### Poisson's ratio and elastic constant C13 of crystals that contain bismuth

We calculated the Poisson's ratio and elastic constant C13 of 15 crystals that contain bismuth. The method was PET-OMAD-S. The program was UPET. The results are collected in the table below.

| crystal | structure | Poisson's ratio | C13 (GPa) |
|---|---|---|---|
| GaIr2Bi | P-6m2 | 0.37 | 117.2 |
| Zr2AlRh4Bi | R-3m | 0.39 | 108.1 |
| TaSiBi | P4/nmm | 0.25 | 89.2 |
| GaAuBi2 | P4/mmm | 0.44 | 67.5 |
| GeBiTe2 | R-3m | 0.34 | 49.9 |
| AgBiTe2 | R-3m | 0.34 | 43.0 |
| Ga3BiAs2 | I-4m2 | 0.28 | 41.3 |
| CsBiS2 | R-3m | 0.26 | 27.0 |
| Ga4CdBi4S | R3m | 0.33 | 26.1 |
| Ca2Mg4Bi3P | P3m1 | 0.24 | 22.8 |
| Ca6BiPCl6 | P4/mmm | 0.24 | 11.9 |
| KSnBi | P6_3mc | 0.26 | 11.8 |
| Sr2Bi | I4/mmm | 0.19 | 11.6 |
| CsMgBi | P4/nmm | 0.23 | 9.8 |
| Cs2AgBiI6 | P4/mmm | 0.30 | 9.2 |

Which crystal has the highest Poisson's ratio? The answer is GaAuBi2, with 0.44. The lowest Poisson's ratio is found for Sr2Bi, with 0.19. A pattern appears when we sort by Poisson's ratio. As the Poisson's ratio becomes higher, the elastic constant C13 mostly becomes higher. Some crystals may break the pattern. Be careful with this trend. For Ga4CdBi4S, the Poisson's ratio is 0.33 and the elastic constant C13 is 26.1 GPa. For TaSiBi, the Poisson's ratio is 0.25 and the elastic constant C13 is 89.2 GPa. Here the higher Poisson's ratio comes with an elastic constant C13 that is lower. Let us compare averages. The 4 crystals that contain gallium have a mean Poisson's ratio of 0.35. The rest have a mean Poisson's ratio of 0.28.